This table gives computed band gap and mean nearest-neighbour distance for 17 crystals that contain oxygen. The calculations used HSE06 as implemented in the unnamed code. Unlike the other columns, the mean atomic mass comes from the formula.

```
crystal            mean atomic mass (u)  band gap (eV)  mean nearest-neighbour distance (Å)
WO3 (P4/nmm)                      57.96           1.76                               1.8068
SnO2 (C2/m)                       50.24           2.96                               1.9821
Ba3MoO6 (C2/m)                    60.39           3.37                               2.1339
HfSiO4 (I4_1/amd)                 45.10           7.24                               1.7052
MgHfO3 (R-3)                      50.16           6.77                               2.0356
Sr2TiPtO6 (I4/m)                  51.42           2.64                               2.0770
HfO2 (rutile)                     70.16           5.65                               2.0904
Ca2Ti2O5 (P4/mmm)                 28.43           0.00                               2.0863
La2BiO2 (I4/mmm)                 103.76           0.00                               2.6352
Al4CN2O (I-42m)                   20.49           3.01                               1.9055
VSnO2 (R-3m)                      50.41           0.00                               2.1062
BaSrCuO3 (Pmmm)                   56.08           0.00                               2.1698
Ti3SnO8 (C222)                    32.53           4.05                               1.9334
Ba2LaNbO6 (C2/m)                  60.25           4.62                               2.1728
ZrO2 (C2/m)                       41.07           6.08                               1.9996
CoSnO3 (R-3)                      45.13           2.67                               2.0345
VPbO2 (R-3m)                      72.53           0.00                               2.1471
```

Among these crystals, the mean nearest-neighbour distance is largest for La2BiO2 (2.6352 Å). It is smallest for HfSiO4 (1.7052 Å). Crystals with a higher mean atomic mass tend to have a larger mean nearest-neighbour distance. The trend is not strict. An exception appears for WO3 and Ca2Ti2O5. Their mean atomic masses are 57.96 u and 28.43 u, so the mean atomic mass of WO3 is higher. Their mean nearest-neighbour distances are 1.8068 Å and 2.0863 Å, so the mean nearest-neighbour distance of WO3 is smaller.